Crystals that contain selenium, calculated density and minimum direct gap

This table holds calculated density and minimum direct gap for 11 crystals that contain selenium. The method was PBEsol, and the program was VASP 6.6.1.

```
crystal      structure  density (g/cm³)  minimum direct gap (eV)
Ge7Se4S3           R3m              5.2                     0.30
CsAlSe2          Fd-3m              3.5                     0.57
VTl3Se4          I-43m              7.2                     1.51
Li2Ga2Te3Se       Fmm2              5.2                     0.30
Pb3TeSe2        P2_1/m              8.4                     0.35
MgCd5TeSe5          Cm              5.3                     0.56
TeSeO6             R-3              5.9                     1.11
KYHf2Se6          Amm2              5.7                     0.88
Zn4CdSe5         I-4m2              5.4                     0.99
Ca2SeS           P-6m2              2.7                     2.71
Sn4TeSeS2           Pm              5.8                     0.68
```

In this set, the minimum direct gap does not follow the density. Of all entries, Pb3TeSe2 shows the highest density, 8.4 g/cm³. At the other end is Ca2SeS, with 2.7 g/cm³.